## Crystals that contain iron: maximum atomic spin moment and Fermi velocity

The table covers 9 crystals that contain iron. Its columns give the maximum atomic spin moment and Fermi velocity, as calculated with r2SCAN in VASP. Before the calculations, all structures were relaxed with PBE.

| crystal | structure | max. spin moment of an atom (μB) | mean Fermi velocity (×10⁵ m/s) |
|---|---|---|---|
| FeTe | NiAs type | 2.543 | 3.39 |
| FeMo2 | Fmmm | 2.621 | 5.71 |
| Fe2Co | Fmmm | 2.762 | 5.35 |
| FeCo2Ni | Cmmm | 2.873 | 3.41 |
| Fe3Ni | Cu3Au type | 2.877 | 3.02 |
| FeNi2Mo | P4/mmm | 3.013 | 3.95 |
| Fe2Pd | Fmmm | 3.066 | 3.47 |
| FeNi3 | Fm-3m | 3.133 | 2.51 |
| MnFeCoPt | P4mm | 3.846 | 4.04 |

Among these crystals, the maximum atomic spin moment is largest for MnFeCoPt and smallest for FeTe. The values are 3.846 μB and 2.543 μB. Knowing the maximum atomic spin moment of a crystal in this table says little about its Fermi velocity.